We calculated the band gaps of 14 crystals that contain silicon with WC, using PySCF, and collected the results in this table. For the structures, we relied on a prior relaxation with PBEsol. The mean atomic mass isn't a calculated result. It follows directly from the formula.

\begin{tabular}{lrr}
\hline
crystal & band gap (eV) & mean atomic mass (u) \\
\hline
SiO2 (P4\_2/mnm) & 5.241 & 20.0 \\
TiSiO4 (I-4) & 4.053 & 23.3 \\
SiC (P3m1) & 1.781 & 20.0 \\
SiC3 (R3m) & 1.379 & 16.0 \\
Zn3SiGe2C3S3 (P31m) & 1.365 & 41.8 \\
Hf2Si3C5 (P3m1) & 1.179 & 50.1 \\
ZrSiC2 (P3m1) & 0.670 & 35.8 \\
Mg2Si (antifluorite) & 0.308 & 25.6 \\
Si4GeSn (Imm2) & 0.257 & 50.6 \\
Cr2WSi6 (C222) & 0.179 & 50.7 \\
MnCo2Si (Heusler) & 0.000 & 50.2 \\
Si2GeC (Pm) & 0.000 & 35.2 \\
Pt4SiGe (P-6) & 0.000 & 146.8 \\
Si3Ge5Sn2 (R3m) & 0.000 & 68.5 \\
\hline
\end{tabular}

Crystals with a larger band gap tend to have a lower mean atomic mass. Not every pair fits. The band gap of Si4GeSn is larger than that of Si2GeC (0.257 eV against 0.000 eV), and still the mean atomic mass of Si4GeSn is higher (50.6 u against 35.2 u).